### Calculated defect formation energy and maximum shift of a host atom of point defects in crystals that contain oxygen

This table collects defect formation energy and maximum shift of a host atom for 16 point defects in crystals that contain oxygen, each calculated with SevenNet-l3i5 in SevenNet 0.13.0.

| crystal | crystal structure | defect | defect formation energy (eV) | max. shift of a host atom (Å) |
|---|---|---|---|---|
| ZnIn4CdO8 | F-43m | Li interstitial, cell of 29 atoms | -0.683 | 0.3 |
| HfTiO4 | Pc | Hf vacancy, cell of 23 atoms | 15.674 | 0.6 |
| BeSO4 | I-4 | Be interstitial, cell of 31 atoms | -0.480 | 1.2 |
| B3BiO6 | C2 | O vacancy (site 1 of 3), cell of 29 atoms | 5.845 | 0.4 |
| ZrO2 | P4_2/mnm | O vacancy, cell of 23 atoms | 6.421 | 0.1 |
| Zr3HfO8 | Pmm2 | O vacancy (site 4 of 6), cell of 23 atoms | 5.847 | 0.2 |
| Y2TeO6 | R-3 | Te interstitial, cell of 37 atoms | 1.820 | 0.2 |
| HfNbO4 | P-4m2 | Li interstitial, cell of 25 atoms | 0.351 | 0.2 |
| Hf3GeO8 | P-43m | F interstitial, cell of 25 atoms | 0.672 | 0.2 |
| Sc2AlGaO6 | Cm | O vacancy (next to 2 Al and 1 Sc), cell of 29 atoms | 6.043 | 0.5 |
| BaSrNb2O6 | Fm-3m | Sr interstitial, cell of 31 atoms | 5.250 | 1.3 |
| GaInO3 | R3c | Ga vacancy, cell of 39 atoms | 8.325 | 0.2 |
| NaLiTaNbO6 | C2 | Na interstitial, cell of 31 atoms | -0.181 | 0.2 |
| TiSiN2O | Cc | O vacancy, cell of 29 atoms | 6.211 | 0.3 |
| MgZn2O3 | Cm | Zn-on-Mg antisite (site 2 of 2), cell of 36 atoms | 2.397 | 0.0 |
| Ba2In2O5 | Ima2 | O vacancy (site 1 of 3), cell of 35 atoms | 3.406 | 0.4 |

Defect formation energy ranges from -0.683 eV for the Li interstitial in ZnIn4CdO8 up to 15.674 eV for the Hf vacancy in HfTiO4. Across these crystals, knowing the maximum shift of a host atom says little about the defect formation energy.